**Density of states near the Fermi level, density and mean nearest-neighbour distance in elemental crystals, calculated values**

Listed below are 8 elemental crystals with their density of states near the Fermi level, density and mean nearest-neighbour distance, all calculated in VASP 6.6.1 with r2SCAN+D4.

| crystal | DOS within 0.2 eV of the Fermi level (states/eV per atom) | density (g/cm³) | mean nearest-neighbour distance (Å) |
|---|---|---|---|
| Li (bcc) | 0.4 | 0.55 | 3.0085 |
| Na (bcc) | 0.5 | 0.99 | 3.6833 |
| Rb (hcp) | 0.8 | 1.51 | 5.1050 |
| Sb (fcc) | 0.7 | 7.58 | 3.3531 |
| Rb (I4_1/amd) | 0.9 | 1.48 | 4.7206 |
| Si (Pm-3m) | 0.4 | 2.93 | 2.5157 |
| K (bcc) | 0.7 | 0.86 | 4.6031 |
| Be (hcp) | 0.1 | 1.90 | 2.2095 |

At 0.9 states/eV per atom, the density of states near the Fermi level of Rb (I4_1/amd) is the highest in the table. That of Be, at 0.1 states/eV per atom, is the lowest. Where the density of states near the Fermi level is higher, the mean nearest-neighbour distance is usually larger as well. Compared with Na, Sb has the higher density of states near the Fermi level (0.7 states/eV per atom against 0.5 states/eV per atom) and still the smaller mean nearest-neighbour distance (3.3531 Å against 3.6833 Å).